### A table of density of states near the Fermi level and work function for films with (110) faces

All of the numbers in the following table come from calculations with optB86b-vdW, run in VASP. They give the density of states near the Fermi level and work function of 16 films with (110) faces. The geometry of each crystal was taken from a previous relaxation, which used PBEsol as its method.

<table>
<tr><th>crystal</th><th>crystal structure</th><th>film</th><th>DOS within 0.2 eV of the Fermi level (states/eV per atom)</th><th>work function (eV)</th></tr>
<tr><td>Be5Sn5Bi4Sb6(110)</td><td>–</td><td>11 Å, Bi at the surface</td><td>0.092</td><td>4.395</td></tr>
<tr><td>InN(110)</td><td>rock salt</td><td>6.6 Å</td><td>0.194</td><td>4.726</td></tr>
<tr><td>LiBi(110)</td><td>P4/mmm</td><td>21.3 Å</td><td>0.286</td><td>3.910</td></tr>
<tr><td>LiAg2Sn(110)</td><td>Heusler</td><td>9.3 Å</td><td>0.289</td><td>4.273</td></tr>
<tr><td>MgAu(110)</td><td>CsCl type</td><td>18.4 Å</td><td>0.318</td><td>4.212</td></tr>
<tr><td>Li2MgTl(110)</td><td>Heusler</td><td>9.4 Å</td><td>0.417</td><td>3.634</td></tr>
<tr><td>Al2Pt(110)</td><td>antifluorite</td><td>12.5 Å</td><td>0.427</td><td>4.699</td></tr>
<tr><td>NiGe(110)</td><td>Pnma</td><td>8.7 Å</td><td>0.456</td><td>4.644</td></tr>
<tr><td>ZnAl2HgPd2(110)</td><td>–</td><td>8 Å, Hg at the surface</td><td>0.458</td><td>4.310</td></tr>
<tr><td>AlNi(110)</td><td>CsCl type</td><td>16.2 Å</td><td>0.477</td><td>4.907</td></tr>
<tr><td>NbWC2(110)</td><td>P4/mmm</td><td>6.6 Å</td><td>0.582</td><td>4.252</td></tr>
<tr><td>Y2AuHgPb2(110)</td><td>–</td><td>10 Å, Hg at the surface</td><td>0.668</td><td>4.424</td></tr>
<tr><td>Ti2Ni2GeSn(110)</td><td>–</td><td>8 Å, Sn at the surface</td><td>0.698</td><td>4.698</td></tr>
<tr><td>ReTe2(110)</td><td>Pa-3</td><td>9.2 Å</td><td>0.713</td><td>4.664</td></tr>
<tr><td>Hf(110)</td><td>fcc</td><td>9.4 Å</td><td>1.313</td><td>3.484</td></tr>
<tr><td>Ru(110)</td><td>fcc</td><td>9.3 Å</td><td>1.357</td><td>4.579</td></tr>
</table>

Knowing the density of states near the Fermi level of a crystal in this table does not tell us much about its work function, since the two show no clear relation here. If we sort the table by work function, AlNi(110) comes out on top with 4.907 eV, and Hf(110) sits at the bottom with 3.484 eV.